Table of volume per atom, density of states near the Fermi level and formation energy for crystals of space group R3m

The volume per atom, density of states near the Fermi level and formation energy were calculated for 7 crystals of space group R3m. The method is r2SCAN. The program is VASP.

| crystal | volume per atom (Å³) | DOS within 0.2 eV of the Fermi level (states/eV per atom) | formation energy (eV/atom) |
|---|---|---|---|
| Ge5Sn2C | 22.54 | 0.07 | 0.31 |
| WMoC | 12.41 | 0.46 | −0.04 |
| In5As4N | 25.77 | 0.07 | −0.19 |
| B4Sb2PN | 13.69 | 0.06 | 0.43 |
| SiSn2C5 | 12.44 | 0.06 | 1.08 |
| Ga3InSb2P2 | 25.84 | 0.02 | −0.29 |
| HfTi4C2N3 | 10.24 | 0.28 | −1.62 |

The largest value of the volume per atom is 25.84 Å³, for Ga3InSb2P2. The smallest is 10.24 Å³, for HfTi4C2N3. The volume per atom and the density of states near the Fermi level tend to move in opposite directions. A larger volume per atom mostly goes with a lower density of states near the Fermi level. One exception is Ge5Sn2C. It has a larger volume per atom than SiSn2C5 (22.54 Å³ against 12.44 Å³), but a higher density of states near the Fermi level (0.07 states/eV per atom against 0.06 states/eV per atom).

Some of these crystals exist only on paper. Calculations of this kind do not show which ones can be made.